# Films with (111) faces: mean nearest-neighbour distance, surface energy and work function

We calculated the mean nearest-neighbour distance, surface energy and work function of 7 films with (111) faces. The method was PBE. The program was SIESTA. The results are collected in the table below.

| crystal | crystal structure | film | mean nearest-neighbour distance (Å) | surface energy (J/m²) | work function (eV) |
|---|---|---|---|---|---|
| PdPt3(111) | Cu3Au type | 4.6 Å | 2.7573 | 1.7 | 5.46 |
| NiAu3(111) | Cu3Au type | 6.9 Å | 2.7853 | 1.2 | 5.07 |
| Ru(111) | fcc | 4.4 Å | 2.5492 | 2.4 | 4.79 |
| Nb3Sn(111) | Cu3Au type | 7.2 Å | 2.9008 | 1.7 | 4.23 |
| Al(111) | fcc | 4.7 Å | 2.8482 | 0.9 | 3.92 |
| In(111) | bcc | 7.7 Å | 3.1965 | 0.3 | 3.62 |
| Mg3Sc(111) | Cu3Au type | 7.8 Å | 3.1420 | 1.0 | 3.03 |

There is a tendency in the table. Crystals with a higher surface energy generally show a smaller mean nearest-neighbour distance. It holds for most crystals, but not necessarily for all. Be careful with this trend. For Nb3Sn(111), the surface energy is 1.7 J/m² and the mean nearest-neighbour distance is 2.9008 Å. For NiAu3(111), the surface energy is 1.2 J/m² and the mean nearest-neighbour distance is 2.7853 Å. Here the higher surface energy comes with a mean nearest-neighbour distance that is larger. The surface energy is highest for Ru(111). Its value is 2.4 J/m². The surface energy is lowest for In(111). Its value is 0.3 J/m².